Point defects in crystals that contain germanium and their defect formation energy and maximum gap near the Fermi level

The table holds 8 point defects in crystals that contain germanium. It lists their defect formation energy and maximum gap near the Fermi level. VASP 6.6.1 was used to compute these with PBEsol.

| crystal | crystal structure | defect | defect formation energy (eV) | max. gap near the Fermi level (eV) |
|---|---|---|---|---|
| Si3GeO8 | P2/m | Si-on-Ge antisite, cell of 48 atoms | -3.2 | 3.93 |
| SiGe | zinc blende | Ge-on-Si antisite, cell of 32 atoms | -0.1 | 0.47 |
| MnGeP2Se6 | – | Se vacancy, sheet, cell of 29 atoms | 0.6 | 0.30 |
| SiGe3O8 | C2 | Ge interstitial, cell of 25 atoms | 1.6 | 2.48 |
| Si5GeN8 | F-43m | Ge-on-Si antisite (6-fold site), cell of 28 atoms | 2.9 | 2.87 |
| SiGe2SnO8 | Immm | O vacancy (next to 2 Ge and 1 Sn), cell of 35 atoms | 3.8 | 1.93 |
| Mg2GeO4 | Imma | O vacancy (site 4 of 4), cell of 27 atoms | 4.4 | 2.38 |
| Si2Ge3SnN8 | R3m | Ge vacancy, cell of 27 atoms | 7.4 | 0.97 |

- The maximum gap near the Fermi level ranges from 0.30 eV to 3.93 eV. The low end is the Se vacancy in MnGeP2Se6. The high end is the Si-on-Ge antisite in Si3GeO8.
- The maximum gap near the Fermi level does not follow the defect formation energy in any clear way here.
- 4 crystals contain oxygen. Their mean maximum gap near the Fermi level is 2.68 eV. The mean for the others is 1.15 eV.

We treat neutral defects only. Atoms are exchanged with the pure elements in the energies given.